**Calculated mean nearest-neighbour distance and density of elemental crystals**

The values in this table come from AM05 calculations in SIESTA 5.4.2 and cover the mean nearest-neighbour distance and density of 11 elemental crystals.

| crystal | structure | mean nearest-neighbour distance (Å) | density (g/cm³) |
|---|---|---|---|
| Te | P3_221 | 2.9412 | 6.4 |
| Si | I4_1/amd | 2.4790 | 3.1 |
| C | diamond | 1.5429 | 3.5 |
| Sb | Pm-3m | 3.0706 | 7.0 |
| Sb | R-3m | 2.9390 | 6.6 |
| La | fcc | 3.6748 | 6.6 |
| V | bcc | 2.5711 | 6.5 |
| Ru | fcc | 2.6668 | 12.5 |
| Si | R-3 | 2.3658 | 2.6 |
| Si | Cmcm | 2.3474 | 2.1 |
| Ge | diamond | 2.4842 | 5.1 |

The highest density belongs to Ru (12.5 g/cm³), the lowest to Si (Cmcm) (2.1 g/cm³). A higher density tends to go with a larger mean nearest-neighbour distance in this table. The tendency does not hold between Ru and La: the density is 12.5 g/cm³ for Ru and 6.6 g/cm³ for La, but the mean nearest-neighbour distance is 2.6668 Å for Ru and 3.6748 Å for La, so Ru has the smaller mean nearest-neighbour distance.